### Table: band gap, density and volume per atom for crystals of space group Cm

Below are calculated band gap, density and volume per atom for 9 crystals of space group Cm. The method throughout is PBE, and the code is the unnamed code.

\begin{tabular}{lrrr}
\hline
crystal & band gap (eV) & density (g/cm³) & volume per atom (Å³) \\
\hline
Sb & 0.0 & 5.8 & 35.1 \\
Al3TlP4 & 0.8 & 3.8 & 22.5 \\
Si7Ge & 0.6 & 2.7 & 20.8 \\
Mg13Cu3 & 0.0 & 2.6 & 20.0 \\
HfIn4SiO6 & 0.6 & 5.6 & 18.9 \\
MgZn7O8 & 1.0 & 5.1 & 12.3 \\
SrTiO3 & 1.9 & 5.0 & 12.2 \\
Sc3Al13N16 & 3.7 & 3.2 & 11.3 \\
Al3GaO6 & 3.7 & 4.1 & 10.0 \\
\hline
\end{tabular}

If we take only the 3 crystals that contain aluminium, the band gap averages 2.7 eV. Over the remaining crystals it averages 0.7 eV. On the whole, the band gap goes down as the volume per atom goes up. Expect some exceptions. For Al3TlP4 and Mg13Cu3 the rule breaks down. The volume per atom is 22.5 Å³ for Al3TlP4 and 20.0 Å³ for Mg13Cu3, while the band gap is 0.8 eV for Al3TlP4 and 0.0 eV for Mg13Cu3, so the band gap of Al3TlP4 is larger. As a rule, PBE gives band gaps that are smaller than those measured.